## Net spin moment per atom, mean nearest-neighbour distance and degree of spin polarisation near the Fermi level, calculated for crystals that contain chromium

We calculated net spin moment per atom, mean nearest-neighbour distance and degree of spin polarisation near the Fermi level for 10 crystals that contain chromium with PBEsol, running GPAW. The values follow.

| crystal | net moment per atom (μB) | mean nearest-neighbour distance (Å) | degree of spin polarisation (%) |
|---|---|---|---|
| MnCrB8 (C2/m) | 0.1 | 1.786 | 32.5 |
| MnCr4FeB4 (P4/m) | 0.3 | 2.024 | 1.6 |
| CrP (P6_3/mmc) | 0.6 | 2.254 | 42.4 |
| NbCr2AlS6 (R3) | 0.4 | 2.366 | 58.6 |
| CrNiGe (P6_3/mmc) | 0.6 | 2.409 | 1.5 |
| Cr3Se4 (C2/m) | 1.4 | 2.496 | 17.1 |
| Zn2CrFe (P4/mmm) | 1.3 | 2.541 | 30.3 |
| YCrGe2 (Cmcm) | 0.7 | 2.545 | 4.2 |
| CsCrCl3 (P6_3/mmc) | 0.8 | 2.685 | 99.7 |
| CrFeBi2 (P-3m1) | 1.1 | 2.721 | 46.4 |

Broadly, net spin moment per atom rises with mean nearest-neighbour distance. The tendency fails for CsCrCl3 and Cr3Se4: mean nearest-neighbour distance 2.685 Å against 2.496 Å, net spin moment per atom 0.8 μB against 1.4 μB. The crystal with the larger mean nearest-neighbour distance, CsCrCl3, has the smaller net spin moment per atom. For Zn2CrFe and YCrGe2 the mean nearest-neighbour distances are nearly equal, 2.541 Å and 2.545 Å, while the net spin moments per atom differ clearly, 1.3 μB and 0.7 μB. CrFeBi2 has the largest mean nearest-neighbour distance in the table, 2.721 Å. The smallest belongs to MnCrB8, with 1.786 Å.